Calculated Fermi velocities of crystals of space group R3m

We calculated the Fermi velocities of 7 crystals of space group R3m. The method was PBE+D3(BJ), and the program was GPAW. The atomic positions and cells had been relaxed with PBEsol before these runs. The calculations do not give the mean atomic mass. We obtain it from the formula.

| crystal | mean atomic mass (u) | mean Fermi velocity (×10⁵ m/s) |
|---|---|---|
| CdSnBiSb | 140 | 4.825 |
| AuSbAsI | 130 | 5.768 |
| AuSbAsBr | 118 | 5.281 |
| InBSb2 | 92 | 4.372 |
| GaInAsN | 68 | 4.489 |
| MgCuSe2 | 61 | 3.558 |
| CdSiP2 | 51 | 3.540 |

AuSbAsI has the highest Fermi velocity in the table, 5.768 ×10⁵ m/s. CdSiP2 has the lowest, 3.540 ×10⁵ m/s. In most cases, a crystal with a higher Fermi velocity also has a higher mean atomic mass. This is a tendency, not a law. Compare AuSbAsI and CdSnBiSb: Fermi velocity 5.768 ×10⁵ m/s and 4.825 ×10⁵ m/s, mean atomic mass 130 u and 140 u. Here the crystal with the higher Fermi velocity has the lower mean atomic mass, against the trend. Group the crystals that contain antimony. There are 4 of them, with a mean Fermi velocity of 5.061 ×10⁵ m/s. The others average 3.862 ×10⁵ m/s.